Here we look at 10 crystals that contain arsenic. For each one, the estimated Vickers hardness and mean nearest-neighbour distance were calculated with PET-OMAD-S, using UPET 0.3.1.

| crystal | estimated Vickers hardness (GPa) | mean nearest-neighbour distance (Å) |
|---|---|---|
| Al2B4Sb2As3P (Cm) | 8.58 | 2.163 |
| Al4SbAs3 (I-42m) | 5.26 | 2.486 |
| In8SbAs4P3 (R3m) | 3.94 | 2.596 |
| In6SbAs4P (P3m1) | 2.86 | 2.629 |
| AlGa2In2As5 (R3m) | 4.54 | 2.501 |
| AlIn5As2N4 (Cm) | 6.05 | 2.147 |
| GaIn3SbAs2P (Pm) | 3.80 | 2.533 |
| Ga3SbAs2 (I-4m2) | 5.12 | 2.498 |
| Al5As3P2 (Cm) | 5.73 | 2.396 |
| In4Sb3As (P-43m) | 3.12 | 2.727 |

In most cases, a crystal whose mean nearest-neighbour distance is larger has a lower estimated Vickers hardness. Compare Al2B4Sb2As3P with AlIn5As2N4. Although Al2B4Sb2As3P has the larger mean nearest-neighbour distance of the two (2.163 Å and 2.147 Å), its estimated Vickers hardness of 8.58 GPa is higher than the 6.05 GPa of AlIn5As2N4. The largest mean nearest-neighbour distance in this table is that of In4Sb3As, 2.727 Å, while the smallest is that of AlIn5As2N4, 2.147 Å.

A calculation like this says nothing about whether all of these crystals can be made. Some exist only on paper.